**Maximum shift of a host atom, gap between filled and empty levels, defect formation energy and outward shift of the neighbours of selected point defects in crystals that contain aluminium**

Calculation setup: r2SCAN, code unnamed. The table gives maximum shift of a host atom, gap between filled and empty levels, defect formation energy and outward shift of the neighbours for 7 point defects in crystals that contain aluminium.

| crystal | crystal structure | defect | max. shift of a host atom (Å) | gap between filled and empty levels (eV) | defect formation energy (eV) | mean outward shift of neighbours (Å) |
|---|---|---|---|---|---|---|
| Al2GaAs2P | Cm | P-on-Ga antisite, cell of 36 atoms | 0.1 | 0.3 | 2.9 | 0.1 |
| AlInBiAs | Pm | Bi-on-In antisite (site 1 of 2), cell of 32 atoms | 0.3 | 0.3 | 1.1 | 0.2 |
| Al5GaAs3P2N | Cm | As vacancy (site 1 of 3), cell of 35 atoms | 0.6 | 0.0 | 3.0 | -0.2 |
| AlIn6As7 | Cm | As vacancy (site 2 of 7), cell of 27 atoms | 0.6 | 0.0 | 2.8 | -0.2 |
| AlIn5As6 | Cm | As vacancy (site 3 of 6), cell of 35 atoms | 0.9 | 0.0 | 3.5 | -0.1 |
| Al2S3 | Cc | S vacancy (site 1 of 3), cell of 29 atoms | 1.1 | 3.2 | 3.2 | 0.1 |
| AlGaIn2Sb4 | Cm | Sb vacancy (next to 1 Al, 2 Ga and 1 In), cell of 31 atoms | 1.2 | 0.0 | 3.1 | -0.3 |

In most cases, the crystal with the higher defect formation energy also has the larger maximum shift of a host atom. Compare the As vacancy in AlIn5As6 with the Sb vacancy in AlGaIn2Sb4: defect formation energy 3.5 eV against 3.1 eV, so the As vacancy in AlIn5As6 has the higher defect formation energy. Its maximum shift of a host atom, 0.9 Å, is still smaller than the 1.2 Å of the Sb vacancy in AlGaIn2Sb4. The largest maximum shift of a host atom in the table belongs to the Sb vacancy in AlGaIn2Sb4 (1.2 Å), the smallest to the P-on-Ga antisite in Al2GaAs2P (0.1 Å). Only neutral defects are considered, and their energies take the pure elements as the source and sink of atoms.